**Crystals of space group P4/nmm that contain antimony and their calculated lattice parameter a and density**

The table summarizes the lattice parameter a and density computed for 12 crystals of space group P4/nmm that contain antimony, using the SevenNet-0 method as implemented in SevenNet 0.13.0. The mean atomic mass is not a calculated result but follows directly from the chemical formula.

\begin{tabular}{lrrr}
\hline
crystal & mean atomic mass (u) & a (Å) & density (g/cm³) \\
\hline
TiGeSb & 80.8 & 3.725 & 7.030 \\
NbGeSb & 95.8 & 3.743 & 8.172 \\
Sb2POF & 61.9 & 3.823 & 5.761 \\
ZrGeSb & 95.2 & 3.835 & 7.386 \\
ZnSbAsO & 69.5 & 3.920 & 6.397 \\
Cu2Sb & 83.0 & 4.011 & 8.351 \\
LaCuSbO & 85.1 & 4.108 & 6.651 \\
LiLaSb2 & 97.3 & 4.391 & 6.060 \\
LaSbTe & 129.4 & 4.424 & 6.799 \\
SrCu2Sb2 & 91.6 & 4.592 & 6.698 \\
BaCdSbF & 97.6 & 4.603 & 6.087 \\
InAuSb & 144.5 & 4.781 & 9.203 \\
\hline
\end{tabular}

The largest lattice parameter a is found for InAuSb (4.781 Å), the smallest for TiGeSb (3.725 Å). As a general tendency, crystals whose lattice parameter a is larger also have a higher mean atomic mass. This tendency is not followed by Cu2Sb and NbGeSb. Although the lattice parameter a of Cu2Sb is larger (4.011 Å against 3.743 Å), its mean atomic mass of 83.0 u is lower than the 95.8 u of NbGeSb.